**Calculated surface energy, ionisation energy, minimum direct gap and mean nearest-neighbour distance for films that contain strontium**

Below are the surface energy, ionisation energy, minimum direct gap and mean nearest-neighbour distance of 9 films that contain strontium. We calculated them with r2SCAN+rVV10, using the unnamed plane-wave code.

```
crystal           crystal structure    film  surface energy (J/m²)  ionisation energy (eV)  minimum direct gap (eV)  mean nearest-neighbour distance (Å)
SrCaCu2P2(11-20)              P-3m1   6.0 Å                    1.3                   3.973                      0.7                                 2.48
SrW2O6(010)                    C2/m   8.8 Å                    1.2                   6.160                      2.0                                 1.92
Sr2Ca2BiSbO(100)               I4mm   9.5 Å                    1.0                   2.749                      0.2                                 2.72
SrTa2O6(10-11)                P-31m  10.4 Å                    0.9                   7.442                      4.9                                 1.97
SrNiO3(10-10)                P6_3mc   9.3 Å                    0.9                   4.496                      1.9                                 2.00
BaSrCa2Sb2O(100)               I4mm   4.8 Å                    0.9                   2.446                      0.9                                 2.71
Sr3SiO(100)                    Pnma  10.6 Å                    0.8                   1.956                      0.2                                 2.63
SrAlGaSe4(101)               P4/nbm   7.2 Å                    0.7                   5.921                      2.4                                 2.43
SrGeF6(110)                   Fm-3m   8.9 Å                    0.6                   8.099                      5.5                                 1.87
```

Crystals with a higher ionisation energy tend to have a smaller mean nearest-neighbour distance. The rule is not strict. Sr2Ca2BiSbO(100) and Sr3SiO(100) break the pattern. With 2.749 eV against 1.956 eV, Sr2Ca2BiSbO(100) has the higher ionisation energy. Its mean nearest-neighbour distance of 2.72 Å is larger than the 2.63 Å of Sr3SiO(100). Sr2Ca2BiSbO(100) has the largest mean nearest-neighbour distance in the table, at 2.72 Å. SrGeF6(110) has the smallest mean nearest-neighbour distance, at 1.87 Å.